**Computed band gap and net spin moment per atom of crystals that contain oxygen**

Here 7 crystals that contain oxygen appear with their band gap and net spin moment per atom, each computed with r2SCAN+D3(BJ) using VASP 6.6.1.

| crystal | structure | band gap (eV) | net moment per atom (μB) |
|---|---|---|---|
| CuGeH12N2O6 | P-1 | 1.57 | 0.0 |
| CuGeO3 | Pmma | 0.94 | 0.2 |
| CuSiH12N2O6 | P-1 | 1.50 | 0.0 |
| Al2CuO4 | spinel | 0.00 | 0.1 |
| CuH4Cl2O2 | Pmna | 1.32 | 0.1 |
| MnH4Cl2O2 | C2/m | 2.95 | 0.6 |
| CoO2 | CdI2 type | 0.00 | 0.3 |

Crystals that contain hydrogen (4 of them) reach a mean band gap of 1.83 eV, against 0.31 eV for the rest. Sorting by the net spin moment per atom leaves the band gap without any clear pattern.